What follows is a table of band gap and lattice parameter a for 14 crystals of space group P3m1 that contain phosphorus, computed with SIESTA at the PW91 level. The mean atomic mass in the table is not a result of the calculations but follows directly from the chemical formula.

| crystal | mean atomic mass (u) | band gap (eV) | a (Å) |
|---|---|---|---|
| GaAlP2 | 40 | 1.5 | 3.9023 |
| ScGaP2 | 44 | 1.0 | 4.0247 |
| Ga2InP3 | 58 | 0.8 | 4.0190 |
| Al6SbAs2P3 | 44 | 0.4 | 4.0393 |
| GaSbP2 | 63 | 0.0 | 3.8853 |
| Al2PN | 25 | 0.0 | 3.5036 |
| ScGa2B3P6 | 34 | 0.0 | 3.5129 |
| AlIn2Sb2P | 89 | 0.0 | 4.4533 |
| AlInSbP | 74 | 0.0 | 4.2791 |
| In2PN | 69 | 0.0 | 3.9063 |
| GaIn2Sb2P | 96 | 0.0 | 4.4552 |
| AlGaPN | 35 | 0.0 | 3.5606 |
| Ga6SbAs2P3 | 65 | 0.0 | 4.0486 |
| In6SbAs2P3 | 88 | 0.0 | 4.3645 |

Of all entries, GaIn2Sb2P has the largest lattice parameter a, at 4.4552 Å, while Al2PN has the smallest lattice parameter a, at 3.5036 Å. In general, the lattice parameter a follows the mean atomic mass: where the mean atomic mass is higher, the lattice parameter a is usually larger too. Set against Al6SbAs2P3, In2PN breaks the pattern: with 69 u its mean atomic mass is higher than the 44 u of Al6SbAs2P3, but with 3.9063 Å its lattice parameter a is smaller than the 4.0393 Å of Al6SbAs2P3. The same kind of departure appears when GaSbP2 is compared with ScGaP2. The mean atomic mass of GaSbP2 is higher, at 63 u versus 44 u, while its lattice parameter a is smaller, at 3.8853 Å versus 4.0247 Å.

Not every crystal here is known to be makeable, since calculations of this kind do not settle that question, and some exist only on paper.